The following table gives calculated formation energy, minimum optical phonon frequency and maximum zone-centre phonon frequency without LO shift for 8 crystals that contain cadmium. The calculations used PBEsol as implemented in SIESTA 5.4.2.

| crystal | formation energy (eV/atom) | min. optical phonon at Γ (cm⁻¹) | max. phonon at Γ, no LO shift (cm⁻¹) |
|---|---|---|---|
| CdAuSn2 (P-3m1) | -0.0823 | 68.5 | 179 |
| Cd3Te2Se (P3m1) | -0.3209 | 19.2 | 190 |
| Rb2CdPbCl6 (P4/mmm) | -1.6857 | -77.7 | 285 |
| MgCdSe2 (R3m) | -0.8908 | 45.6 | 288 |
| K2CdPbCl6 (P4/mmm) | -1.6304 | -80.2 | 289 |
| Ti4CdP4S (I4/mmm) | -0.6709 | -73.2 | 390 |
| NbCd2C2 (Imm2) | 0.8845 | 60.5 | 677 |
| YNbCd2O6 (Fm-3m) | -2.0473 | -308.1 | 898 |

Of all entries, the highest formation energy belongs to NbCd2C2 (0.8845 eV/atom) and the lowest formation energy to YNbCd2O6 (-2.0473 eV/atom). On the whole, the formation energy increases with the minimum optical phonon frequency, though the trend admits exceptions. One departure from the trend concerns CdAuSn2 and NbCd2C2. The minimum optical phonon frequency is 68.5 cm⁻¹ for CdAuSn2 and 60.5 cm⁻¹ for NbCd2C2, while the formation energy is -0.0823 eV/atom and 0.8845 eV/atom respectively, so the formation energy of CdAuSn2 is lower.

Following common practice, the table gives imaginary phonon frequencies as negative numbers. A structure with such a frequency is not stable in the form shown. Whether all of these crystals can be prepared is not shown by such calculations, and several exist only in theory.